This table gives calculated values of the mean nearest-neighbour distance, minimum direct gap and effective electron mass for 8 crystals that contain phosphorus. The calculations used r2SCAN+D3(BJ) and were carried out in VASP.

| crystal | mean nearest-neighbour distance (Å) | minimum direct gap (eV) | electron mass (mₑ) |
|---|---|---|---|
| P2O3 (Fd-3m) | 1.65 | 4.61 | 2.724 |
| Al4B4PN7 (Pmm2) | 1.60 | 1.96 | 0.590 |
| ZrTiP2Cl2 (Pm) | 2.48 | 1.80 | 1.640 |
| Zn2PI (P3m1) | 2.40 | 1.25 | 0.221 |
| Sr2AuP (Heusler) | 3.23 | 1.25 | 0.164 |
| Al2PN (Pmc2_1) | 2.02 | 1.17 | 0.264 |
| GaB5P3N3 (Amm2) | 1.62 | 0.80 | 0.227 |
| GaIn2As2P (I-4m2) | 2.51 | 0.59 | 0.044 |

Of all the entries, P2O3 shows the largest minimum direct gap (4.61 eV), while GaIn2As2P shows the smallest minimum direct gap (0.59 eV). The table shows a tendency for the effective electron mass to increase along with the minimum direct gap, such that crystals with a larger minimum direct gap mostly have a larger effective electron mass. One deviation concerns Sr2AuP and GaB5P3N3. The minimum direct gap is larger for Sr2AuP, at 1.25 eV against 0.80 eV, but the effective electron mass of Sr2AuP, 0.164 mₑ, is smaller than that of GaB5P3N3, 0.227 mₑ.